**Calculated maximum shift of a host atom and maximum gap near the Fermi level for point defects in crystals that contain aluminium**

This covers 15 point defects in crystals that contain aluminium. For each one the table gives maximum shift of a host atom and maximum gap near the Fermi level, calculated with PBE in VASP.

```
crystal      crystal structure                                                                         defect  max. shift of a host atom (Å)  max. gap near the Fermi level (eV)
AlGa4InN6                 P3m1                                              Li interstitial, cell of 37 atoms                          0.122                               1.129
Sc2AlInO6                   R3                                      O vacancy (site 1 of 2), cell of 39 atoms                          0.506                               2.343
Al5AgS8                  F-43m                                     S vacancy (next to 4 Al), cell of 27 atoms                          0.475                               1.214
AlIn2Cu3O6                C2/m                            O vacancy (next to 1 Al and 1 Cu), cell of 35 atoms                          0.365                               1.224
Al5GaN6                     Cm                                     Al vacancy (site 4 of 5), cell of 35 atoms                          0.223                               2.644
Al3In2N5                  R-3m                                      N vacancy (site 3 of 3), cell of 39 atoms                          0.053                               0.924
Al2AsP                    P3m1                            Al vacancy (next to 1 As and 3 P), cell of 35 atoms                          0.229                               1.679
Al2GaAs2P                 P3m1                                              Cu interstitial, cell of 25 atoms                          0.114                               0.791
AlInCu2O4                P-3m1                                            In-on-Al antisite, cell of 32 atoms                          0.168                               0.596
Al3GaSb2P2               P-4m2                                                   Ga vacancy, cell of 31 atoms                          0.388                               0.310
Al3Ga2As2P3                 Cm                              As-on-Al antisite (next to 4 P), cell of 30 atoms                          0.167                               0.554
Al4GaP5                    R3m                              Ga-on-Al antisite (site 3 of 4), cell of 30 atoms                          0.007                               1.597
MgAlGaO4                   R3m                                            Al-on-Ga antisite, cell of 28 atoms                          0.065                               2.902
AlGaInN3                  P3m1  In-on-Ga antisite, −1.5% biaxial strain in the (0001) plane, cell of 24 atoms                          0.165                               0.688
Al2Ga2GeO8                  Cm                                     Al vacancy (4-fold site), cell of 25 atoms                          0.269                               2.470
```

The largest maximum gap near the Fermi level in the table belongs to the Al-on-Ga antisite in MgAlGaO4 (2.902 eV). The smallest belongs to the Ga vacancy in Al3GaSb2P2 (0.310 eV). Maximum shift of a host atom and maximum gap near the Fermi level don't seem related here. Neither one tells you much about the other. Of these crystals, 5 contain oxygen. Their mean maximum gap near the Fermi level is 1.907 eV, against 1.153 eV for the rest.